## Surface energy and mean nearest-neighbour distance for a set of films with (010) faces

Here we look at 11 films with (010) faces. Their surface energy and mean nearest-neighbour distance were calculated in UPET with PET-OMat-S, and the table below shows the results.

```
crystal         crystal structure    film  surface energy (J/m²)  mean nearest-neighbour distance (Å)
LaAu(010)                    Cmcm   5.7 Å                   0.54                               3.0474
Al5GaSb6(010)                  Cm  19.8 Å                   0.54                               2.6872
Ca2CdPd(010)                 Amm2   6.2 Å                   0.55                               2.9043
CuPdSn2(010)                 Pnnm  14.1 Å                   0.69                               2.6573
NiPtGe2(010)               Pmc2_1   6.1 Å                   1.44                               2.4102
NiPdSi2(010)               Pmc2_1  11.9 Å                   1.52                               2.3495
ScAlN2(010)                    Cm   5.1 Å                   1.65                               1.8933
Ni2Pd(010)                   Immm   8.8 Å                   2.04                               2.5095
TiTaNbMo3(010)               Cmm2   6.8 Å                   2.30                               2.7125
Sc3AlN4(010)                 C2/m   4.6 Å                   2.71                               2.0208
CrFeB2(010)                Pmc2_1  12.2 Å                   3.13                               1.9375
```

The mean nearest-neighbour distance is largest for LaAu(010), at 3.0474 Å, and smallest for ScAlN2(010), at 1.8933 Å. As a rule, though not without exceptions, the crystals whose mean nearest-neighbour distance is larger are those whose surface energy is lower.

Not every pair follows the trend. Compare TiTaNbMo3(010) and NiPtGe2(010): the mean nearest-neighbour distance is 2.7125 Å for TiTaNbMo3(010) and 2.4102 Å for NiPtGe2(010), while the surface energy is 2.30 J/m² and 1.44 J/m², so here the surface energy is higher for the crystal whose mean nearest-neighbour distance is larger. You will find one more exception when you look at Ni2Pd(010) and NiPdSi2(010): the mean nearest-neighbour distance of Ni2Pd(010) is larger, 2.5095 Å against 2.3495 Å, while its surface energy is still higher, 2.04 J/m² compared with 1.52 J/m². Al5GaSb6(010) and TiTaNbMo3(010) have nearly equal mean nearest-neighbour distances, 2.6872 Å and 2.7125 Å, yet quite different surface energies, 0.54 J/m² and 2.30 J/m².